VASP 6.6.1 calculations at the SCAN level supplied the effective electron mass and band gap of the 7 crystals that contain vanadium collected here. Before these calculations, the crystal structures were relaxed with PBEsol. The mean atomic mass is not a calculated result. It follows directly from the chemical formula.

```
crystal     structure  electron mass (mₑ)  mean atomic mass (u)  band gap (eV)
MgVAsO6            Cm               2.988                    27            2.5
V4Co4Si3Ge      P-43m               0.410                    50            0.8
VPb2BiO6         Amm2               0.761                    77            1.4
V4Co4SiGe3      P-43m               0.434                    57            0.9
TaNbVSbO10         Pm               1.511                    43            1.5
V2ZnCdO7           C2               1.980                    36            2.7
HfVO4          Pmn2_1               2.746                    49            0.7
```

Across the table, effective electron masses run from 0.410 mₑ for V4Co4Si3Ge to 2.988 mₑ for MgVAsO6. Sorting the table by effective electron mass reveals a broad trend: crystals with a larger effective electron mass mostly have a lower mean atomic mass. The rule does not hold for every pair. VPb2BiO6 has a larger effective electron mass than V4Co4Si3Ge (0.761 mₑ against 0.410 mₑ), yet a higher mean atomic mass (77 u against 50 u).